For 15 crystals of two elements I calculated the net spin moments per atom with PBEsol, using FLEUR, and collected the results in the table below. The crystal structures were relaxed beforehand with PBE, not with the method used for these values. The mean atomic mass column needs no calculation at all, since the formula fixes it.

```
crystal	structure	mean atomic mass (u)	net moment per atom (μB)
Cr2S3	R-3	40	0.0
MnFe3	P2/m	56	1.8
TiCu	CsCl type	56	0.4
TiCo3	Cu3Au type	56	0.7
FeCo9	P-6m2	59	1.7
Co3Mo	P-6m2	68	1.0
Mn2Sb	P4/nmm	77	0.0
CoRh	Imma	81	1.1
TbN	rock salt	86	3.0
MnPd3	Cu3Au type	94	1.1
FeSn2	P4/mmm	98	0.5
Co2Ir	C2/c	103	1.1
CoIr	C2/m	126	0.8
ErY	WC type	128	1.0
FeAu7	Im-3m	179	0.4
```

Net spin moment per atom and mean atomic mass don't seem to be connected in any obvious way here.